**Results for films with (100) faces that contain tellurium: band gap and ionisation energy**

Using GPAW 26.7.0 with HSE06@PBE, we calculated the band gap and ionisation energy of 11 films with (100) faces that contain tellurium. The table summarizes the values. The calculations were performed on crystal structures previously relaxed with PBEsol.

| crystal | crystal structure | film | band gap (eV) | ionisation energy (eV) |
|---|---|---|---|---|
| IrSbTe(100) | Pca2_1 | 12.8 Å | 0.62 | 5.141 |
| Zn2TeSe(100) | Pmn2_1 | 4.1 Å | 3.62 | 6.365 |
| NaInTeSe(100) | C2/m | 8.0 Å | 2.63 | 6.293 |
| YAgTe2(100) | P-42_1m | 10.4 Å | 1.29 | 5.587 |
| Te8S(100) | C2 | 3.7 Å | 1.65 | 5.323 |
| Zn3Te2Se(100) | Imm2 | 8.4 Å | 2.76 | 5.880 |
| MgZnHgTe3(100) | Imm2 | 8.9 Å | 2.08 | 5.664 |
| NaLiGa2Te4(100) | I-4 | 16.9 Å | 2.27 | 5.809 |
| SnPb3Te2Se2(100) | C2/m | 14.4 Å | 0.62 | 4.126 |
| Zn6Te5Se(100) | C2 | 19.1 Å | 2.32 | 5.679 |
| Zn5Te2Se3(100) | Imm2 | 4.1 Å | 3.32 | 6.225 |

The ionisation energy ranges from 4.126 eV for SnPb3Te2Se2(100) to 6.365 eV for Zn2TeSe(100). In most cases, a larger band gap goes together with a higher ionisation energy. Comparing Te8S(100) with YAgTe2(100) shows an exception. The band gap of Te8S(100) is larger (1.65 eV against 1.29 eV), while its ionisation energy is lower (5.323 eV against 5.587 eV).